Calculated effective hole mass, density and mean nearest-neighbour distance of crystals that contain silicon

Calculations with r2SCAN+D4 in the unnamed plane-wave code gave the effective hole mass, density and mean nearest-neighbour distance of 7 crystals that contain silicon. The table shows the results. The mean atomic mass comes from the chemical formula, not from the calculations.

```
crystal    structure  hole mass (mₑ)  density (g/cm³)  mean atomic mass (u)  mean nearest-neighbour distance (Å)
SiBPN4            R3            1.16            2.562                    18                                1.492
SiS2            Ibam            1.60            2.074                    31                                2.131
AlAgSiS4         I-4            1.44            3.180                    42                                2.207
MgAg2SiS4     Pmn2_1            1.03            3.854                    50                                2.261
AlAgSiTe4        I-4            0.32            5.233                    96                                2.583
BaLi2Si4        Ima2            0.38            2.697                    38                                2.608
K2BaSi4         Ima2            1.11            2.573                    47                                2.787
```

Of all crystals here, SiS2 has the largest effective hole mass, with 1.60 mₑ. At the other end is AlAgSiTe4, with 0.32 mₑ. The effective hole mass and the density tend to move in opposite directions. A larger effective hole mass usually goes with a lower density. AlAgSiS4 and K2BaSi4 go against this trend. AlAgSiS4 has the larger effective hole mass of the two, 1.44 mₑ against 1.11 mₑ. Yet its density is higher: 3.180 g/cm³ against 2.573 g/cm³.